Let us work through a set of 8 crystals that contain titanium. Their density of states near the Fermi level and Fermi velocity were calculated with FLEUR at the LDA level and are listed below. Before these calculations, the crystal structures had been relaxed with PBEsol. Note the difference in kind here: the mean atomic mass comes from the formula alone, not from the calculations.

```
crystal   structure  DOS within 0.2 eV of the Fermi level (states/eV per atom)  mean atomic mass (u)  mean Fermi velocity (×10⁵ m/s)
TiN       rock salt                                                      0.406                    31                           7.271
TiO       rock salt                                                      0.599                    32                           5.860
TiVC2         P-6m2                                                      0.351                    31                           4.315
TiMoSi         P3m1                                                      0.632                    57                           3.182
TiAs      NiAs type                                                      0.814                    61                           2.947
TiAlCoPt       P4mm                                                      0.865                    82                           2.816
MgTi         P4/mmm                                                      1.576                    36                           2.722
TiVN2         P-3m1                                                      0.793                    32                           2.605
```

If we sort by Fermi velocity, TiN comes out on top with 7.271 ×10⁵ m/s and TiVN2 ends up last with 2.605 ×10⁵ m/s. Here the two properties run against each other: where the density of states near the Fermi level is higher, the Fermi velocity is usually lower. An exception appears with TiAlCoPt and TiVN2. Although TiAlCoPt has the higher density of states near the Fermi level (0.865 states/eV per atom against 0.793 states/eV per atom), its Fermi velocity of 2.816 ×10⁵ m/s is higher than the 2.605 ×10⁵ m/s of TiVN2.